Computed minimum direct gaps across crystals that contain indium

For 11 crystals that contain indium, minimum direct gaps were computed with VASP at the PBE0 level and are collected below. All structures had previously been relaxed at the r2SCAN level. Mean atomic mass is derived from composition, not from the calculations. Some of these crystals exist only on paper, and calculations of this type cannot tell whether all of them can be made.

```
crystal              mean atomic mass (u)  minimum direct gap (eV)
In4SeSO4 (P-6m2)                       63                      0.7
LaInAg2Se2O2 (P4mm)                    82                      0.8
AlIn5SbAs5 (Pm)                        91                      1.2
AlGaIn4As6 (Cm)                        84                      1.4
GaInAs2 (Aem2)                         84                      1.5
In4AsP3 (I-42m)                        78                      1.8
In5BN6 (P31m)                          56                      1.8
ScAlGaInAs4 (Pm)                       70                      2.0
GaInS3 (R3c)                           56                      2.1
AlGaIn3P5 (R3m)                        60                      2.3
Y2ScInN4 (I-4m2)                       49                      2.6
```

Across the set, minimum direct gap spans 0.7 eV (In4SeSO4) to 2.6 eV (Y2ScInN4). In general, minimum direct gap falls as mean atomic mass rises in this set. Compared with In4SeSO4, GaInAs2 has a higher mean atomic mass (84 u versus 63 u) and yet a larger minimum direct gap (1.5 eV versus 0.7 eV).